Below, 11 sheets that contain tin are listed together with their energy above the bulk and band gap, which were obtained from r2SCAN+D3(BJ)-ATM calculations in the unnamed code.

```
crystal            form  energy above the bulk (J/m²)  band gap (eV)
TiSnSe2S2  single layer                         0.260            0.0
SnS2           5 layers                         0.236            1.9
CuSnO2         4 layers                         0.272            0.0
ZnSn3O4        2 layers                         0.368            1.4
TaSnS4         2 layers                         0.278            0.0
Sn4Se7S        2 layers                         0.255            1.0
Sn2SeS3        4 layers                         0.235            1.1
ZrHfSn2S8      2 layers                         0.247            1.6
Sn2O3      single layer                         0.286            2.4
Sn4Se5S3       2 layers                         0.252            1.1
NbSnS4     single layer                         0.277            0.0
```

The lowest energy above the bulk was calculated for Sn2SeS3 and the highest for ZnSn3O4, with values of 0.235 J/m² and 0.368 J/m² respectively. Across these crystals, the energy above the bulk gives no clear indication of the band gap. Although TiSnSe2S2 and Sn4Se7S have almost equal energies above the bulk (0.260 J/m² and 0.255 J/m²), their band gaps are clearly different, at 0.0 eV and 1.0 eV. For the 8 entries that contain sulfur, the mean energy above the bulk comes to 0.255 J/m². The other entries give a mean of 0.309 J/m².